The entries of the following table give the elastic constants C33 of 9 crystals of space group P3m1, as computed with PET-OMAD-S in UPET. The mean atomic mass given in the table is not a calculated result but follows directly from the chemical formula.

```
crystal     mean atomic mass (u)  C33 (GPa)
ZrNb2Mo3N6                 54.08        638
AlGaInN3                   42.26        350
Ga5InP6                    54.11        161
Ga2CS                      45.88        156
Al4AsP3                    34.47        154
CdCu3Se2S2                 65.64        121
Mg3Zn3Se5S                 58.00        100
MgCdSe2                    73.66         73
SnPbSeS                   109.24         49
```

In these crystals, a higher mean atomic mass generally goes along with a lower elastic constant C33. A counterexample is provided by ZrNb2Mo3N6, whose mean atomic mass of 54.08 u is higher than the 34.47 u of Al4AsP3, while its elastic constant C33 of 638 GPa is higher than that of Al4AsP3, which is 154 GPa. The 4 crystals that contain selenium have a mean elastic constant C33 of 86 GPa, while the mean for the remaining crystals is 292 GPa. For ZrNb2Mo3N6 and Ga5InP6, the mean atomic mass takes almost the same value (54.08 u and 54.11 u), whereas the elastic constant C33 clearly does not (638 GPa and 161 GPa). Among all entries, the highest elastic constant C33 is found for ZrNb2Mo3N6 and the lowest elastic constant C33 for SnPbSeS, with values of 638 GPa and 49 GPa respectively.